### Table of volume per atom and density across crystals of space group P4/mmm

Using SevenNet-l3i5+D3(BJ) in SevenNet, we computed the volume per atom and density of 13 crystals of space group P4/mmm. The table summarizes what came out.

| crystal | volume per atom (Å³) | density (g/cm³) |
|---|---|---|
| K2CdI2F2 | 30.15 | 3.796 |
| K2CdBr2F2 | 27.21 | 3.386 |
| La2ScAlSe6 | 24.53 | 5.576 |
| NaCa2Ta3O10 | 14.30 | 5.848 |
| Ba2SrSn3O9 | 14.16 | 6.744 |
| NaTa3Zn2O10 | 14.12 | 6.296 |
| CaF2 | 13.79 | 3.134 |
| Ba2TiSnO6 | 13.63 | 6.546 |
| Na2HF | 12.60 | 2.174 |
| ScInN2 | 12.00 | 6.499 |
| Ca2TaAlO6 | 11.65 | 5.473 |
| Ca2TiMnO6 | 11.11 | 4.171 |
| Mg3ZnO4 | 9.49 | 4.427 |

Comparing the volume per atom column with the density column, we find no clear pattern between the two. For reference, the density of a crystal equals its mean atomic mass over its volume per atom. If the mass is in u and the volume in Å³, a factor of 1.6605 converts the result to g/cm³. CaF2 and Ba2TiSnO6 are close in volume per atom, at 13.79 Å³ and 13.63 Å³, while their density differs noticeably: 3.134 g/cm³ for CaF2, 6.546 g/cm³ for Ba2TiSnO6. The highest density in the table belongs to Ba2SrSn3O9, and the lowest density belongs to Na2HF. The mean density is 3.123 g/cm³ among the 4 crystals that contain fluorine and 5.731 g/cm³ among those that do not.